### Exercise: band gap, electron affinity and ionisation energy of films with (100) faces that contain oxygen

The band gap, electron affinity and ionisation energy of 7 films with (100) faces that contain oxygen are given below. These values come from calculations with revPBE in GPAW. All crystal structures had been optimized with PBE before the calculations.

```
crystal     crystal structure    film  band gap (eV)  electron affinity (eV)  ionisation energy (eV)
GeO2(100)              rutile  20.1 Å          1.543                   6.537                   8.080
Ta2O5(100)               Pmmn   9.7 Å          2.092                   3.934                   6.027
TiO2(100)                Pbcn   9.2 Å          2.433                   5.205                   7.638
HfO2(100)            P4_2/nmc   5.4 Å          2.598                   2.013                   4.611
ZrO2(100)            P4_2/nmc   7.2 Å          3.563                   2.309                   5.873
YClO(100)              P4/nmm   9.8 Å          4.255                   1.575                   5.829
Al2O3(100)               C2/m   5.8 Å          4.267                   2.580                   6.847
```

Compare any two crystals in the table. In most cases, the one with the larger electron affinity has the smaller band gap. An exception to the trend: Al2O3(100) has a larger electron affinity than HfO2(100) (2.580 eV against 2.013 eV), but a larger band gap (4.267 eV against 2.598 eV). The largest band gap in the table belongs to Al2O3(100), at 4.267 eV. The smallest belongs to GeO2(100), at 1.543 eV.